# Calculated maximum shift of a host atom and gap between filled and empty levels of oxygen interstitials in crystals that contain oxygen

I calculated the maximum shift of a host atom and gap between filled and empty levels of 15 oxygen interstitials in crystals that contain oxygen with PBEsol in Quantum ESPRESSO and list the results in the table below.

| crystal | crystal structure | defect | max. shift of a host atom (Å) | gap between filled and empty levels (eV) |
|---|---|---|---|---|
| Sc2O3 | R-3c | O interstitial, cell of 41 atoms | 0.75 | 3.85 |
| NaNbO3 | R-3 | O interstitial, cell of 41 atoms | 0.94 | 3.61 |
| Al2GaInO6 | R3 | O interstitial, cell of 41 atoms | 0.77 | 2.86 |
| Li2TaNbO6 | R3 | O interstitial, cell of 41 atoms | 0.78 | 2.85 |
| SiGeO4 | Cmmm | O interstitial, +2% biaxial strain in the (001) plane, cell of 25 atoms | 0.69 | 2.74 |
| La2SO2 | P-3m1 | O interstitial, cell of 31 atoms | 0.40 | 2.51 |
| Ba2HfTiO6 | Amm2 | O interstitial, cell of 31 atoms | 0.74 | 2.43 |
| TiSi3O8 | C2/m | O interstitial, cell of 37 atoms | 1.01 | 2.08 |
| NbPO5 | P4/nmm | O interstitial, cell of 29 atoms | 0.52 | 2.00 |
| BaSrTi2O6 | I4mm | O interstitial, cell of 31 atoms | 0.75 | 1.99 |
| BaTiO3 | Pm | O interstitial, cell of 31 atoms | 0.64 | 1.87 |
| ZnO | Imm2 | O interstitial, −4.5% biaxial strain in the (110) plane, cell of 33 atoms | 0.59 | 0.82 |
| Ag2O | P4_2/nnm | O interstitial, +1.5% biaxial strain in the (001) plane, cell of 25 atoms | 0.47 | 0.00 |
| Ga2InCuO4 | P-6m2 | O interstitial, cell of 33 atoms | 0.20 | 0.00 |
| Cu2O | Pn-3m | O interstitial, cell of 25 atoms | 0.40 | 0.00 |

Crystals with a larger maximum shift of a host atom tend to have a larger gap between filled and empty levels as well. Compare the O interstitial in TiSi3O8 and the O interstitial in Sc2O3. The maximum shift of a host atom of the O interstitial in TiSi3O8 is larger (1.01 Å against 0.75 Å), but its gap between filled and empty levels is smaller (2.08 eV against 3.85 eV), contrary to the tendency.